Data for crystals that contain silicon: transverse speed of sound and maximum zone-centre phonon frequency without LO shift

For each of 14 crystals that contain silicon, the table gives the transverse speed of sound and maximum zone-centre phonon frequency without LO shift as calculated with MACE-MPA-0 in MACE.

| crystal | structure | transverse speed of sound (km/s) | max. phonon at Γ, no LO shift (cm⁻¹) |
|---|---|---|---|
| TiNbV2Si8 | Pmm2 | 4.47 | 420.7 |
| ZrTaSi | Pnma | 3.26 | 356.2 |
| TiSi5N8 | R-3m | 7.34 | 892.3 |
| NbWSi3Ge | Amm2 | 4.20 | 369.9 |
| VPt2Si3 | Pmc2_1 | 2.76 | 355.1 |
| CoMoSi4 | P4/mmm | 4.13 | 428.0 |
| PtIr2RuSi4 | Pm | 2.80 | 410.0 |
| CoNiSiGe | Pmmm | 1.78 | 259.6 |
| NbMoSiC | P3m1 | 3.02 | 444.7 |
| Ir4SiGe | R-3m | 2.26 | 347.9 |
| NiPdSiGe | Pmc2_1 | 2.73 | 330.7 |
| Ti7CoSi8 | Pm | 4.16 | 408.0 |
| CoRu2Si6 | Immm | 3.26 | 386.7 |
| TiPdSi | P-62m | 3.18 | 346.4 |

The table shows a broad positive relation between transverse speed of sound and maximum zone-centre phonon frequency without LO shift: a higher transverse speed of sound usually accompanies a higher maximum zone-centre phonon frequency without LO shift. The trend does not hold for NbWSi3Ge relative to NbMoSiC: transverse speed of sound 4.20 km/s against 3.02 km/s, maximum zone-centre phonon frequency without LO shift 369.9 cm⁻¹ against 444.7 cm⁻¹. The crystal with the higher transverse speed of sound thus has the lower maximum zone-centre phonon frequency without LO shift.

Averaged over the 4 crystals that contain titanium, the maximum zone-centre phonon frequency without LO shift is 516.9 cm⁻¹. The average over the others is 368.9 cm⁻¹. No crystal in the table exceeds TiSi5N8 in maximum zone-centre phonon frequency without LO shift (892.3 cm⁻¹), and none falls below CoNiSiGe (259.6 cm⁻¹). Such calculations leave open whether all of these crystals can be made. A part of them exists only on paper.